**Comparing minimum optical phonon frequency and Poisson's ratio across crystals with the Heusler structure**

For 14 crystals with the Heusler structure, we compute the minimum optical phonon frequency and Poisson's ratio with SevenNet-0, using SevenNet, and collect the results in the table below.

\begin{tabular}{lrr}
\hline
crystal & min. optical phonon at Γ (cm⁻¹) & Poisson's ratio \\
\hline
TaW2Mo & 67.2 & 0.4415 \\
FeCo2Pb & 138.8 & 0.4326 \\
VCr2Sn & 45.6 & 0.4803 \\
Fe2ReSi & 128.8 & 0.4436 \\
ZnFeCo2 & 162.7 & 0.3569 \\
Mn2FeIr & 96.5 & 0.3990 \\
Mg2CdCu & 61.3 & 0.4196 \\
CdFeCo2 & 134.6 & 0.3910 \\
AlFeCo2 & 177.9 & 0.3510 \\
NbWMo2 & 57.8 & 0.4249 \\
MgFeCo2 & 180.9 & 0.3648 \\
Al2CoCu & 102.0 & 0.4282 \\
Co2CuSn & 134.0 & 0.4255 \\
TaNbW2 & 25.3 & 0.4435 \\
\hline
\end{tabular}

Most crystals follow one pattern here: the higher the Poisson's ratio, the lower the minimum optical phonon frequency. Compared with Mn2FeIr, FeCo2Pb goes against the trend. It has a higher Poisson's ratio, 0.4326 instead of 0.3990, and still its minimum optical phonon frequency of 138.8 cm⁻¹ is higher than the 96.5 cm⁻¹ of Mn2FeIr. We find a further exception in Fe2ReSi and NbWMo2. Although Fe2ReSi has the higher Poisson's ratio (0.4436 for Fe2ReSi, 0.4249 for NbWMo2), its minimum optical phonon frequency of 128.8 cm⁻¹ is higher than the 57.8 cm⁻¹ of NbWMo2.